## Films that contain selenium: electron affinity, surface energy and minimum direct gap

Below are electron affinity, surface energy and minimum direct gap of 11 films that contain selenium. All values were calculated in the unnamed plane-wave code with r2SCAN.

```json
[
  {"crystal": "Cu2GeSe3(010)", "crystal structure": "Cc", "film": "11.9 Å", "electron affinity (eV)": 4.59, "surface energy (J/m²)": 0.41, "minimum direct gap (eV)": 0.3},
  {"crystal": "Cu2GeSe2S(100)", "crystal structure": "Cmc2_1", "film": "17.3 Å", "electron affinity (eV)": 4.38, "surface energy (J/m²)": 0.21, "minimum direct gap (eV)": 0.5},
  {"crystal": "Hg2SeS(11-20)", "crystal structure": "P3m1", "film": "8.5 Å", "electron affinity (eV)": 4.62, "surface energy (J/m²)": 0.16, "minimum direct gap (eV)": 1.1},
  {"crystal": "ScInSe2(11-20)", "crystal structure": "R3m", "film": "9.6 Å", "electron affinity (eV)": 3.74, "surface energy (J/m²)": 0.51, "minimum direct gap (eV)": 1.1},
  {"crystal": "Mg2ZnCdSe4(100)", "crystal structure": "I-42m", "film": "5.9 Å", "electron affinity (eV)": 5.04, "surface energy (J/m²)": 1.08, "minimum direct gap (eV)": 1.2},
  {"crystal": "Ag2SeO4(001)", "crystal structure": "Fddd", "film": "6.3 Å", "electron affinity (eV)": 5.29, "surface energy (J/m²)": 0.36, "minimum direct gap (eV)": 1.6},
  {"crystal": "Zn2CdSe3(10-10)", "crystal structure": "P6_3mc", "film": "10.6 Å", "electron affinity (eV)": 4.03, "surface energy (J/m²)": 0.32, "minimum direct gap (eV)": 1.8},
  {"crystal": "BaSe(110)", "crystal structure": "rock salt", "film": "11.6 Å", "electron affinity (eV)": 2.03, "surface energy (J/m²)": 0.69, "minimum direct gap (eV)": 1.9},
  {"crystal": "ZnCdSe2(11-20)", "crystal structure": "P3m1", "film": "12.4 Å", "electron affinity (eV)": 4.05, "surface energy (J/m²)": 0.29, "minimum direct gap (eV)": 1.9},
  {"crystal": "Mg4Se3S(11-20)", "crystal structure": "P-6m2", "film": "11.1 Å", "electron affinity (eV)": 2.73, "surface energy (J/m²)": 0.49, "minimum direct gap (eV)": 2.9},
  {"crystal": "ZnSe(11-20)", "crystal structure": "R3m", "film": "4.0 Å", "electron affinity (eV)": 3.06, "surface energy (J/m²)": 0.33, "minimum direct gap (eV)": 3.1}
]
```

The surface energy does not follow the electron affinity in any clear way here.